Calculated change in volume per atom and distance to the site's neighbours of point defects in crystals that contain zinc

This table holds calculated values of the change in volume per atom and distance to the site's neighbours for 13 point defects in crystals that contain zinc. All calculations used MACE-MPA-0+D3(BJ) and were run in MACE 0.3.16.

```
crystal	crystal structure	defect	change in volume (%)	mean distance to neighbours (Å)
MgZnHg2S4	Pmm2	12.5% As	1.802	2.595
KMg3ZnAsO3	Amm2	S-doped, cell of 36 atoms	0.823	2.815
MgZn7O8	Amm2	Al-doped, cell of 32 atoms	-0.745	1.800
Zn2AlCuS4	I-42m	Pb-doped, cell of 40 atoms	2.588	2.663
Mg2Zn2SiGeS8	C2/m	Sb-doped, cell of 56 atoms	1.225	2.600
MgZn3Se2S2	P3m1	Cd-doped, cell of 32 atoms	1.444	2.592
ZnS	P6_3mc	Sb-doped, cell of 48 atoms	1.306	2.513
ZnSiO3	R-3	Fe-doped, cell of 40 atoms	1.752	1.936
Zn3CdSe2S2	P3m1	8.33% In	1.264	2.560
Zn3CdS4	P-43m	Bi-doped, cell of 32 atoms	1.212	2.687
TiZnO3	C2/m	Mg-doped, cell of 30 atoms	-0.119	2.112
Zn6TeSe3S2	Pm	Cl-doped, cell of 24 atoms	-0.243	2.608
ZnGeO3	R-3	In-doped, cell of 40 atoms	2.316	2.149
```

Of all entries, Pb-doped Zn2AlCuS4 has the largest change in volume per atom (2.588 %), while Al-doped MgZn7O8 has the smallest (-0.745 %). For these crystals, knowing the distance to the site's neighbours tells you little about the change in volume per atom. The distance to the site's neighbours barely separates MgZnHg2S4 with 12.5% As and Cl-doped Zn6TeSe3S2, at 2.595 Å and 2.608 Å. The change in volume per atom does: 1.802 % against -0.243 %.